The table lists the band gap and effective hole mass of 6 crystals that contain phosphorus, calculated with PBEsol in VASP. Before the calculations, each crystal structure was relaxed with PBE. The mean atomic mass is not a calculated result but follows from the chemical formula.

\begin{tabular}{lrrrr}
\hline
crystal & structure & mean atomic mass (u) & band gap (eV) & hole mass (mₑ) \\
\hline
Al12SbAs9P2 & Pm & 49.2 & 1.17 & 0.249 \\
Al5InAs5P & Cm & 54.6 & 1.37 & 0.223 \\
CoAsP & P2\_1 & 54.9 & 0.35 & 0.614 \\
Al5Ga2As6P & Cm & 53.9 & 1.29 & 0.221 \\
Zr2As3PS12 & Pm & 45.7 & 0.91 & 0.874 \\
Al4SbAsP2 & Cm & 45.8 & 0.72 & 0.246 \\
\hline
\end{tabular}

Crystals with a larger effective hole mass tend to have a smaller band gap. The trend does not hold for Al12SbAs9P2 and Al4SbAsP2. Although the effective hole mass of Al12SbAs9P2 is larger (0.249 mₑ versus 0.246 mₑ), its band gap, 1.17 eV, is larger than that of Al4SbAsP2, 0.72 eV. Al12SbAs9P2 and Al4SbAsP2 have nearly the same effective hole mass (0.249 mₑ and 0.246 mₑ) but clearly different band gaps (1.17 eV and 0.72 eV). The largest band gap belongs to Al5InAs5P (1.37 eV), the smallest to CoAsP (0.35 eV). The band gaps given here, computed with PBEsol, are expected to lie below measured values.